## Band gap, net spin moment per atom, density and volume per atom across a set of crystals that contain sulfur

In VASP, with PBEsol, the band gap, net spin moment per atom, density and volume per atom were calculated for 8 crystals that contain sulfur, and the table reports the results.

```
crystal,structure,band gap (eV),net moment per atom (μB),density (g/cm³),volume per atom (Å³)
NaPrS2,R-3m,0.000,0.5,4.0,23.46
Fe4Te3S,Pmm2,0.000,0.6,6.6,20.03
Rb4CrS4,P-43m,0.517,0.2,3.1,30.92
EuZrS2F2,P4mm,0.000,1.1,6.2,15.36
MgMnCu4Si2S8,Pm,0.816,0.3,3.7,18.06
GaMo4S8,F-43m,0.000,0.0,5.2,17.36
Zr2HfTiS8,Pmm2,0.000,0.0,4.9,18.81
Eu2TeS,P4/mmm,0.000,3.5,6.8,28.23
```

In general, a higher density goes with a smaller band gap in this table. An exception is MgMnCu4Si2S8 against Rb4CrS4: MgMnCu4Si2S8 has the higher density of the two (3.7 g/cm³ against 3.1 g/cm³), yet its band gap of 0.816 eV is larger than that of Rb4CrS4 (0.517 eV). The highest density in the table belongs to Eu2TeS (6.8 g/cm³), the lowest to Rb4CrS4 (3.1 g/cm³).